Overview of maximum shift of a host atom, defect formation energy and outward shift of the neighbours for point defects in crystals that contain tungsten

Here we collect 6 point defects in crystals that contain tungsten and their maximum shift of a host atom, defect formation energy and outward shift of the neighbours. Every value was calculated with PET-OMat-S+D3(BJ), using UPET.

| crystal | crystal structure | defect | max. shift of a host atom (Å) | defect formation energy (eV) | mean outward shift of neighbours (Å) |
|---|---|---|---|---|---|
| W4SeS7 | P3m1 | S vacancy (site 5 of 7), cell of 47 atoms | 0.04 | 3.628 | −0.03 |
| WMo3Se3S5 | P3m1 | Se vacancy (site 2 of 3), cell of 35 atoms | 0.05 | 2.963 | 0.01 |
| W2Se3S | P3m1 | Se vacancy (site 3 of 3), cell of 23 atoms | 0.07 | 3.281 | −0.06 |
| WMoSe3S | P3m1 | Se-on-W antisite, −2% biaxial strain in the (0001) plane, cell of 24 atoms | 0.16 | 5.130 | 0.10 |
| WMoSe4 | P-6m2 | Se-on-Mo antisite, −1.2% biaxial strain in the (0001) plane, cell of 24 atoms | 0.39 | 4.807 | 0.15 |
| W4TeSe7 | P3m1 | Te-on-W antisite (site 3 of 4), cell of 36 atoms | 0.52 | 3.781 | 0.26 |

On the whole, the maximum shift of a host atom and the outward shift of the neighbours go up together: a larger maximum shift of a host atom tends to come with a larger outward shift of the neighbours. The Se vacancy in W2Se3S and the S vacancy in W4SeS7 go the other way. Although the maximum shift of a host atom of the Se vacancy in W2Se3S (0.07 Å) is larger than that of the S vacancy in W4SeS7 (0.04 Å), the outward shift of the neighbours of the Se vacancy in W2Se3S (−0.06 Å) is smaller than that of the S vacancy in W4SeS7 (−0.03 Å). The Te-on-W antisite in W4TeSe7 comes out with the largest outward shift of the neighbours, at 0.26 Å, while the Se vacancy in W2Se3S has the smallest outward shift of the neighbours, at −0.06 Å.

Defects are treated as neutral throughout, and their energies are for atoms exchanged with the pure elements.